## Calculated work function, surface energy and density of states near the Fermi level for films with (0001) faces

This table holds calculated work function, surface energy and density of states near the Fermi level for 19 films with (0001) faces. The method was PBEsol, and the program was Quantum ESPRESSO.

```
crystal,crystal structure,film,work function (eV),surface energy (J/m²),DOS within 0.2 eV of the Fermi level (states/eV per atom)
Zn(0001),hcp,16.2 Å,4.268,0.49,0.202
Ag(0001),hcp,9.4 Å,4.581,1.03,0.302
BaPb3(0001),R-3m,5.7 Å,2.725,0.40,0.461
Pb(0001),hcp,11.7 Å,3.809,0.33,0.516
Li(0001),hcp,10.0 Å,3.386,0.53,0.518
V2O3(0001),R-3c,9.5 Å,3.310,1.88,0.603
In3Ni2(0001),P-3m1,5.3 Å,4.345,1.14,0.623
NbSi2(0001),P6_422,11.0 Å,4.135,2.54,0.750
Ru3W(0001),P6_3/mmc,8.6 Å,4.850,2.82,1.022
Ru3Mo(0001),P6_3/mmc,8.6 Å,4.807,2.77,1.024
Tc(0001),hcp,4.4 Å,4.826,2.59,1.097
CoNi2(0001),P-3m1,18.0 Å,5.022,2.23,1.225
La(0001),P6_3/mmc,20.6 Å,3.308,0.76,1.421
Ta2Co9Mo(0001),R-3m,6.1 Å,5.082,3.14,1.498
Hf(0001),hcp,7.5 Å,4.359,1.96,1.750
Zr3Al(0001),P6_3/mmc,7.5 Å,3.995,1.89,1.798
Ni(0001),hcp,10.0 Å,5.229,2.24,1.968
Ti(0001),hcp,6.9 Å,4.546,2.21,2.068
Pd(0001),hcp,11.4 Å,5.437,1.60,2.320
```

The surface energy is highest for Ta2Co9Mo(0001) and lowest for Pb(0001). As a rule, though not in every case, the crystals with a larger work function also have a higher surface energy. An exception is Pd(0001). Its work function, 5.437 eV, is larger than that of NbSi2(0001), 4.135 eV, but its surface energy, 1.60 J/m², is lower than the 2.54 J/m² of NbSi2(0001). Ag(0001) and Ti(0001) match in work function (4.581 eV against 4.546 eV) but not in surface energy (1.03 J/m² against 2.21 J/m²).